# Calculated effective electron mass and band gap of crystals of space group Cm

We calculate the effective electron mass and band gap of 15 crystals of space group Cm with SCAN, using VASP 6.6.1, and collect the results in the table below. The crystal structures were relaxed with PBE before these calculations. Note the difference in origin: the calculations give the other values, while the formula gives the mean atomic mass.

```
crystal	electron mass (mₑ)	mean atomic mass (u)	band gap (eV)
AlBi3O6	0.79	74.99	1.6
NaZr2HO5	1.39	31.83	3.2
Ca2Mg4Bi3As	0.07	87.92	0.7
Hf4SN4O	1.12	81.80	3.4
In4AsP3	0.03	78.39	0.4
In2SiGeO7	0.30	40.21	2.7
ScGa3In2N6	0.16	47.32	1.3
ScAlGa2In2N6	0.18	43.76	1.5
NaHf2HO5	0.62	51.22	3.3
ZnCdSeS	0.13	72.21	1.4
Zr4SN4O	0.68	46.90	2.4
Mg2Hg3Te4S	0.05	119.28	0.3
MgMnO2	0.28	27.81	0.9
HfSiN2O	0.95	50.12	3.5
ScAlGaInO6	0.35	35.25	3.1
```

NaZr2HO5 has the largest effective electron mass in the table, 1.39 mₑ, and In4AsP3 has the smallest, 0.03 mₑ. Sort the table by band gap, and the effective electron mass mostly increases along with it. ScAlGaInO6 does not fit this tendency: its band gap is larger than that of AlBi3O6 (3.1 eV against 1.6 eV), yet its effective electron mass is smaller, 0.35 mₑ against 0.79 mₑ. The 9 crystals that contain oxygen have a mean effective electron mass of 0.72 mₑ. The others average 0.10 mₑ.